The minimum direct gap, formation energy and volume per atom of 21 crystals that contain silver were calculated with HSE06, using VASP 6.6.1, and are collected in the table.

| crystal | structure | minimum direct gap (eV) | formation energy (eV/atom) | volume per atom (Å³) |
|---|---|---|---|---|
| AlAgSe2 | P3m1 | 2.01 | −0.6776 | 21.410 |
| Ag2HgSnTe3S | Cc | 0.34 | −0.2456 | 31.528 |
| MgAg2SiTe4 | I-4 | 1.80 | −0.3930 | 31.346 |
| CuAgBi2O4 | P-6m2 | 2.84 | −0.7646 | 17.835 |
| CdCuAgSiTe4 | I-4 | 1.16 | −0.2917 | 29.928 |
| ScGaAg2S4 | I-42m | 2.54 | −0.9278 | 23.036 |
| MgCuAgSiS4 | I-4 | 2.77 | −0.7871 | 20.245 |
| ZnCuAgSiS4 | I-4 | 2.42 | −0.6180 | 19.604 |
| AlAgTe2 | P3m1 | 1.16 | −0.3559 | 26.864 |
| ScInAg2S4 | P222_1 | 2.52 | −0.9105 | 24.618 |
| InCd2AgSe4 | I-42m | 1.20 | −0.6569 | 28.644 |
| Al2Ag2TeSe3 | C2 | 2.18 | −0.6966 | 26.184 |
| MgAg2SnTe3S | Cc | 0.86 | −0.4664 | 31.015 |
| AgAsSe2 | R3m | 1.06 | −0.0503 | 21.656 |
| AgInTe2 | I-42d | 0.99 | −0.4178 | 34.189 |
| GaInAg2S4 | I-42m | 1.58 | −0.5692 | 23.142 |
| Ag2MoO4 | spinel | 3.65 | −1.2165 | 14.759 |
| Sc2CuAgO4 | P-6m2 | 3.64 | −2.5063 | 13.396 |
| Ag2HgSiTe3S | Cm | 1.12 | −0.2522 | 29.807 |
| Cu2AgPSe4 | I-42m | 1.45 | −0.2604 | 22.056 |
| CuAgHgSiS4 | I-4 | 1.57 | −0.4599 | 20.931 |

- Crystals with a larger minimum direct gap mostly have a lower formation energy.
- Cu2AgPSe4 and MgAg2SnTe3S go against this: Cu2AgPSe4 has the larger minimum direct gap (1.45 eV against 0.86 eV), yet its formation energy is higher (−0.2604 eV/atom against −0.4664 eV/atom).
- Likewise, MgAg2SiTe4 and InCd2AgSe4 do not follow the pattern. MgAg2SiTe4 has the larger minimum direct gap, 1.80 eV against 1.20 eV. Its formation energy, however, is higher than the one obtained for InCd2AgSe4: −0.3930 eV/atom compared with −0.6569 eV/atom.
- Ag2MoO4 and Sc2CuAgO4 have nearly the same minimum direct gap (3.65 eV and 3.64 eV) but clearly different formation energies (−1.2165 eV/atom and −2.5063 eV/atom).